### Calculated volume per atom and band gap for crystals that contain gallium

Below are the volume per atom and band gap for 9 crystals that contain gallium, calculated with PBEsol as implemented in the unnamed code. The mean atomic mass given in the table is derived from the formula alone.

| crystal | structure | volume per atom (Å³) | band gap (eV) | mean atomic mass (u) |
|---|---|---|---|---|
| GaInN2 | P3m1 | 13.39 | 0.3 | 53.1 |
| Ga3InP4 | Cm | 21.36 | 1.1 | 56.0 |
| GaAs | Pa-3 | 20.77 | 0.0 | 72.3 |
| GaAgSe2 | chalcopyrite | 24.29 | 0.2 | 83.9 |
| GaInAs2 | P-4m2 | 25.35 | 0.0 | 83.6 |
| GaInP2 | Ima2 | 22.68 | 0.8 | 61.6 |
| Mn3GaN | Pm-3m | 10.32 | 0.0 | 49.7 |
| AlGa3P4 | P1 | 20.21 | 1.4 | 45.0 |
| GaN | NiAs type | 9.62 | 1.2 | 41.9 |

The volume per atom spans from 9.62 Å³ for GaN up to 25.35 Å³ for GaInAs2. As a rough rule in this table, the mean atomic mass is higher for crystals whose volume per atom is larger, although not every pair follows it. The trend breaks for Ga3InP4 relative to GaAs, where a larger volume per atom (21.36 Å³ rather than 20.77 Å³) comes with a mean atomic mass that is lower, namely 56.0 u rather than 72.3 u. Splitting the table, the 3 crystals that contain nitrogen come to a mean volume per atom of 11.11 Å³, and the others to 22.44 Å³.